For this table I ran CP2K with PBE+D3 on 16 crystals that contain selenium and took their effective hole mass, formation energy and density from the output.

```
crystal            hole mass (mₑ)  formation energy (eV/atom)  density (g/cm³)
In2SeS (P-3m1)                0.2                       -0.59             4.96
ZnCd4Se5 (Imm2)               0.2                       -0.66             5.49
Bi3SbTe3SeS2 (Cm)             0.2                       -0.26             6.87
Cd2SeS (P3m1)                 0.2                       -0.68             5.18
Mg2Cd2Te3Se (C2)              0.3                       -0.73             4.69
Zn3CdSeS3 (Amm2)              0.3                       -0.80             4.61
MgZnSe2 (Cm)                  0.4                       -0.94             4.17
Mg4Te3Se (P-4m2)              0.4                       -0.91             3.63
AuSbSeS (R3m)                 0.5                       -0.05             6.29
Al2SeS (R3m)                  0.5                       -0.85             2.93
SnSe2 (CdI2 type)             0.6                       -0.34             5.69
LiSbSe2 (R-3m)                0.7                       -0.67             5.15
Na3Li5Se4 (P-43m)             0.7                       -1.16             2.81
Na7LiSe4 (P-43m)              0.7                       -1.07             2.67
SiSnSe4 (P2)                  1.0                       -0.25             4.42
Ca4Te3Se (P-4m2)              1.1                       -1.50             3.55
```

Where the formation energy is higher, the density is mostly higher as well. I'd point out SiSnSe4 and Cd2SeS as a counterexample. SiSnSe4 has a formation energy of -0.25 eV/atom and Cd2SeS one of -0.68 eV/atom, while their densities are 4.42 g/cm³ and 5.18 g/cm³, so the density of SiSnSe4 is lower.